In the table, 15 crystals of space group Cmmm appear with their Young's modulus and maximum zone-centre phonon frequency without LO shift. Each value was calculated with PET-MAD-S 1.6 in UPET.

```
crystal    Young's modulus (GPa)  max. phonon at Γ, no LO shift (cm⁻¹)
La3Pb7                      40.8                                106.88
Rb2YTe2F                    35.7                                191.53
CaZn2Cu3                    99.7                                241.39
Al5Cu                      122.8                                354.44
Li2YTe2F                    60.4                                410.33
NaAsF4                      54.0                                460.02
Y2PF3                       71.1                                506.31
ZrHf3N4                    327.1                                526.48
Zr2NbRuN4                  193.0                                562.96
TaNb3C4                    306.0                                585.06
Sc2InF9                    105.5                                636.93
GeSnO4                     302.7                                802.90
Cr2MoO9                    270.0                                843.35
TiSiO4                     379.7                                866.43
W2TeO9                     285.6                                960.91
```

In this set, the Young's modulus ranged from 35.7 GPa for Rb2YTe2F to 379.7 GPa for TiSiO4. Crystals with a higher maximum zone-centre phonon frequency without LO shift mostly had a higher Young's modulus as well, though the tendency was not strict.

One exception was Cr2MoO9. Its maximum zone-centre phonon frequency without LO shift of 843.35 cm⁻¹ was higher than the 526.48 cm⁻¹ of ZrHf3N4, but its Young's modulus of 270.0 GPa was lower than the 327.1 GPa of ZrHf3N4. For the 4 entries that contain oxygen, the mean Young's modulus came to 309.5 GPa, whereas the other entries gave 128.7 GPa.